## Calculated lattice parameter a and density of crystals of space group C222 that contain oxygen

For 11 crystals of space group C222 that contain oxygen, I calculated the lattice parameter a and density with PBEsol in Quantum ESPRESSO. The results are in the table below.

| crystal | a (Å) | density (g/cm³) |
|---|---|---|
| Hf3TiO8 | 5.530 | 7.50 |
| ZrHf2TiO8 | 5.562 | 6.48 |
| LaScTa2O8 | 5.558 | 6.35 |
| ZrHfGe2O8 | 5.388 | 6.10 |
| TaNbV2O8 | 5.470 | 5.82 |
| ZrHfV2O8 | 5.422 | 5.65 |
| ZrHfSi2O8 | 5.243 | 5.58 |
| Zr2HfTiO8 | 5.547 | 5.57 |
| HfTi3O8 | 5.400 | 5.20 |
| HfSi2O6 | 5.175 | 3.63 |
| GeC2O6 | 4.461 | 3.39 |

Of the crystals in the table, Hf3TiO8 has the highest density, at 7.50 g/cm³, and GeC2O6 has the lowest density, at 3.39 g/cm³. The density and the lattice parameter a tend to rise together: crystals with a higher density mostly show a larger lattice parameter a. An exception can be seen in ZrHfGe2O8, whose density (6.10 g/cm³) is higher than that of Zr2HfTiO8 (5.57 g/cm³), while its lattice parameter a (5.388 Å) is smaller than that of Zr2HfTiO8 (5.547 Å). A further exception concerns Hf3TiO8 and LaScTa2O8: Hf3TiO8 has the higher density of the two (7.50 g/cm³ against 6.35 g/cm³), yet its lattice parameter a is smaller than that of LaScTa2O8 (5.530 Å against 5.558 Å).